# Results table: degree of spin polarisation near the Fermi level, Fermi velocity and net spin moment per atom of crystals of space group R-3m

Below are 8 crystals of space group R-3m with their degree of spin polarisation near the Fermi level, Fermi velocity and net spin moment per atom, as calculated using VASP 6.6.1 with revTPSS. Structures used here had been relaxed beforehand with PBEsol.

```
crystal	degree of spin polarisation (%)	mean Fermi velocity (×10⁵ m/s)	net moment per atom (μB)
FeCo3	62.74	3.5	1.9
FePt	52.09	4.5	1.6
FePd	67.23	4.0	1.6
CoNi	71.24	3.6	1.1
FeNi3	69.33	3.0	1.1
FePt3	1.75	4.6	0.9
NiPd	73.40	3.2	0.5
Al3Co	22.56	5.5	0.2
```

At the top of the degree of spin polarisation near the Fermi level range sits NiPd with 73.40 %. At the bottom is FePt3 with 1.75 %. Fermi velocity and degree of spin polarisation near the Fermi level tend to move in opposite directions here, with some exceptions. One exception: FePd has the higher Fermi velocity (4.0 ×10⁵ m/s against 3.5 ×10⁵ m/s for FeCo3), yet its degree of spin polarisation near the Fermi level (67.23 %) is higher than that of FeCo3 (62.74 %). Mean degree of spin polarisation near the Fermi level: 71.32 % for the 3 crystals that contain nickel, 41.27 % for all others.